### Shear modulus and transverse speed of sound for a set of crystals of three elements

The table lists the shear modulus and transverse speed of sound of 18 crystals of three elements, calculated with PET-OMAD-S+D3(BJ) in UPET. The mean atomic mass is simply worked out from the formula, not obtained from the calculations.

| crystal | structure | mean atomic mass (u) | shear modulus (GPa) | transverse speed of sound (km/s) |
|---|---|---|---|---|
| Mg4Te3Se | Pmm2 | 69.87 | 10.18 | 1.6 |
| Cd6SeS5 | Cm | 76.14 | 14.82 | 1.7 |
| ZnCdSe2 | P3m1 | 83.93 | 18.70 | 1.8 |
| K2BaS2 | P-3m1 | 55.93 | 13.06 | 2.1 |
| Ga2In3As5 | Imm2 | 85.85 | 28.13 | 2.2 |
| YGaN2 | Pmc2_1 | 46.66 | 31.45 | 2.4 |
| Al3In2As5 | Imm2 | 68.52 | 29.99 | 2.5 |
| Al2SbAs | P-4m2 | 62.66 | 32.55 | 2.8 |
| Sr4SeS3 | Pm-3m | 65.70 | 33.26 | 2.8 |
| LaOF | P4/nmm | 57.97 | 68.44 | 3.4 |
| Al4InP5 | R3m | 37.76 | 38.75 | 3.6 |
| TaNb3P4 | Cc | 72.95 | 104.87 | 3.6 |
| Zr2SiN4 | I-42d | 38.08 | 80.44 | 3.9 |
| W2MoSi6 | C222 | 70.24 | 149.39 | 4.1 |
| B2AsN | P-4m2 | 27.64 | 140.23 | 5.3 |
| Si7PbC8 | Pm | 31.24 | 138.37 | 5.4 |
| AlB3P4 | P-4m2 | 22.91 | 86.35 | 5.5 |
| ScAlN2 | P4/mmm | 24.99 | 193.10 | 6.7 |

With 193.10 GPa, the shear modulus of ScAlN2 is the highest in the table. The shear modulus of Mg4Te3Se, 10.18 GPa, is the lowest. On the whole, the transverse speed of sound and the shear modulus rise together: where the transverse speed of sound is higher, the shear modulus is mostly higher too. The trend does not hold for AlB3P4 and W2MoSi6. Although AlB3P4 has the higher transverse speed of sound, 5.5 km/s compared with 4.1 km/s, its shear modulus of 86.35 GPa is lower than that of W2MoSi6, 149.39 GPa. The 3 crystals that contain silicon have a mean shear modulus of 122.73 GPa. For the others, the mean is 56.26 GPa.